### Table of density, formation energy and volume per atom for crystals of space group Cm

The table lists density, formation energy and volume per atom for 8 crystals of space group Cm, calculated with LDA in CP2K. Mean atomic mass is not a calculated result. It follows from the formula.

| crystal | density (g/cm³) | mean atomic mass (u) | formation energy (eV/atom) | volume per atom (Å³) |
|---|---|---|---|---|
| AlGa3Sb2N2 | 5.84 | 63.5 | -0.2496 | 18.03 |
| TiSn2Se2S4 | 4.91 | 63.5 | -0.7005 | 21.50 |
| GePbS3 | 5.34 | 75.2 | -0.3249 | 23.37 |
| Ge3TeSeS | 5.70 | 76.1 | -0.1970 | 22.16 |
| Zn2CdTe2S | 5.65 | 88.4 | -0.5139 | 25.97 |
| Sc2Sb2Te3Se3 | 6.07 | 95.3 | -0.7166 | 26.09 |
| In5BiSb4 | 6.14 | 127.0 | -0.0814 | 34.34 |
| Cd3Hg2Te4S | 6.72 | 128.1 | -0.3060 | 31.65 |

The largest volume per atom belongs to In5BiSb4 (34.34 Å³), the smallest volume per atom to AlGa3Sb2N2 (18.03 Å³). A higher mean atomic mass generally goes with a larger volume per atom here, though not in every case. Ge3TeSeS and GePbS3 go against this: Ge3TeSeS has the higher mean atomic mass (76.1 u against 75.2 u) but the smaller volume per atom (22.16 Å³ against 23.37 Å³).

These calculations do not show whether all of these crystals can be made. Some exist only on paper.